The entries in the table are the Young's modulus and band gap of 8 crystals with the zinc-blende structure, computed with WC in SIESTA.

| crystal | Young's modulus (GPa) | band gap (eV) |
|---|---|---|
| InBi | 37.2 | 0.00 |
| HfC | 66.0 | 0.19 |
| GeSn | 76.2 | 0.00 |
| SiSn | 92.1 | 0.48 |
| ZrC | 102.2 | 0.40 |
| AlP | 115.7 | 1.44 |
| SnC | 204.3 | 0.85 |
| BAs | 268.8 | 1.33 |

As a rule, though not always, a crystal with a higher Young's modulus also has a larger band gap. GeSn and HfC go against this trend. GeSn has the higher Young's modulus of the two (76.2 GPa against 66.0 GPa), yet its band gap, 0.00 eV, is smaller than that of HfC, 0.19 eV.